Calculated values of mean nearest-neighbour distance and surface energy for films with (001) faces

I computed the mean nearest-neighbour distance and surface energy of 11 films with (001) faces at the PBEsol level with Quantum ESPRESSO, and the table below summarizes the values.

```
crystal       crystal structure    film  mean nearest-neighbour distance (Å)  surface energy (J/m²)
KF(001)               rock salt  15.9 Å                               2.6324                    0.2
SrZrO3(001)                Pnma   5.8 Å                               2.0790                    1.1
W3Mo2(001)                 C2/m  14.9 Å                               2.6617                    3.7
LaTaO4(001)              P2_1/c   7.6 Å                               1.9775                    0.9
Nb(001)                     bcc   8.2 Å                               2.7328                    2.6
LiFeO2(001)            I4_1/amd   6.1 Å                               1.9940                    0.7
Ni2Cu3(001)                C2/m  11.8 Å                               2.4278                    2.7
TiO2(001)                rutile   7.4 Å                               1.8644                    1.8
HfC(001)              rock salt   6.9 Å                               2.2556                    2.0
Ba2HfO4(001)             I4/mmm   6.7 Å                               2.3009                    0.6
ScBi(001)             rock salt  15.0 Å                               2.9275                    0.6
```

The smallest mean nearest-neighbour distance in this set is that of TiO2(001) (1.8644 Å), and the largest is that of ScBi(001) (2.9275 Å). Within this set, the mean nearest-neighbour distance and the surface energy vary without any evident connection.